## Volumes per atom of crystals of the CsCl type

For this exercise I calculated the volumes per atom of 12 crystals of the CsCl type with revPBE+D3(BJ), running VASP, and collected the results in the table below. The mean atomic mass column is taken from the formula, not from the calculations.

```
crystal,mean atomic mass (u),volume per atom (Å³)
SiO,22.04,10.71
AlNi,42.84,11.44
AlRu,64.03,12.94
WS,107.95,12.98
HgO,108.29,13.50
InPd,110.62,17.02
NaCl,29.22,20.33
PbS,119.63,22.99
PbSe,143.09,25.44
SnTe,123.16,26.69
PbTe,167.40,29.93
TlBr,142.14,34.53
```

On the whole, volume per atom rises with mean atomic mass in this table, though not in every case. Among the exceptions I count WS and NaCl. Here the crystal with the higher mean atomic mass, WS (107.95 u against 29.22 u), has the smaller volume per atom (12.98 Å³ against 20.33 Å³). I find a steady rise in the volume per atom along PbS 22.99 Å³, PbSe 25.44 Å³, PbTe 29.93 Å³, a series in which just one element moves down a group. Among the 3 crystals that contain lead, the volume per atom averages 26.12 Å³. The remaining crystals average 17.79 Å³. The volume per atom ranges from 10.71 Å³ for SiO up to 34.53 Å³ for TlBr.